The 6 crystals of space group R-3m that contain zirconium in the following table were each treated with TPSS in VASP, and the table shows the calculated density and volume per atom.

\begin{tabular}{lrr}
\hline
crystal & density (g/cm³) & volume per atom (Å³) \\
\hline
Zr3Hf2O10 & 7.98 & 10.97 \\
CaZrP2 & 3.78 & 21.23 \\
CaZrAs2 & 5.05 & 23.10 \\
CeZr & 7.75 & 24.77 \\
CaZrSb2 & 5.53 & 28.14 \\
CaZrBi2 & 7.62 & 29.90 \\
\hline
\end{tabular}

At the top of the range for volume per atom is CaZrBi2, with 29.90 Å³. At the bottom is Zr3Hf2O10, with 10.97 Å³. For this set of crystals, the density neither rises nor falls consistently with the volume per atom.

To obtain the density in g/cm³, divide the mean atomic mass in u by the volume per atom in Å³, then multiply by 1.6605. The volume per atom increases steadily along the series CaZrP2 21.23 Å³, CaZrAs2 23.10 Å³, CaZrSb2 28.14 Å³, CaZrBi2 29.90 Å³, in which a single element is replaced by the next one down its group.